Below are 11 point defects in crystals that contain indium with their substitution energy and maximum gap near the Fermi level. Each value was computed in VASP at the PBEsol level.

```
crystal     crystal structure                      defect  substitution energy (eV)  max. gap near the Fermi level (eV)
In3AsP2                 I-4m2   S-doped, cell of 30 atoms                       0.0                                0.20
Ga2InN3                  P3m1  Ge-doped, cell of 36 atoms                      -0.6                                0.23
AlInAs2                 P-4m2  Te-doped, cell of 32 atoms                       0.9                                0.55
KInTe2                 I4/mcm  Pb-doped, cell of 32 atoms                       0.8                                0.56
GaIn3P4                  Amm2  Ti-doped, cell of 32 atoms                      -0.1                                0.83
Sc5InN6                  P2/m  Sn-doped, cell of 24 atoms                       5.0                                0.85
In2Ge2O7                Fd-3m  Sn-doped, cell of 44 atoms                       1.1                                0.93
Zn3GaInO6                 R3m  Cd-doped, cell of 44 atoms                       2.9                                1.01
MgIn2S4              I4_1/amd  Si-doped, cell of 28 atoms                       1.1                                1.12
AlGa2In3P6                 C2  Cd-doped, cell of 36 atoms                       1.0                                1.13
ScGaIn2O6                  R3  Hg-doped, cell of 40 atoms                       4.6                                1.82
```

The maximum gap near the Fermi level is largest for Hg-doped ScGaIn2O6 and smallest for S-doped In3AsP2. The two values are 1.82 eV and 0.20 eV. A higher substitution energy usually goes with a larger maximum gap near the Fermi level in this table. The trend fails for Sn-doped Sc5InN6 against Cd-doped AlGa2In3P6. Substitution energy: 5.0 eV and 1.0 eV. Maximum gap near the Fermi level: 0.85 eV and 1.13 eV. The maximum gap near the Fermi level of Sn-doped Sc5InN6 is smaller despite the higher substitution energy. Group 1: the 3 crystals that contain oxygen, mean maximum gap near the Fermi level 1.25 eV. Group 2: all others, mean maximum gap near the Fermi level 0.68 eV. Neutral defects only. The reference for exchanged atoms is the pure elements.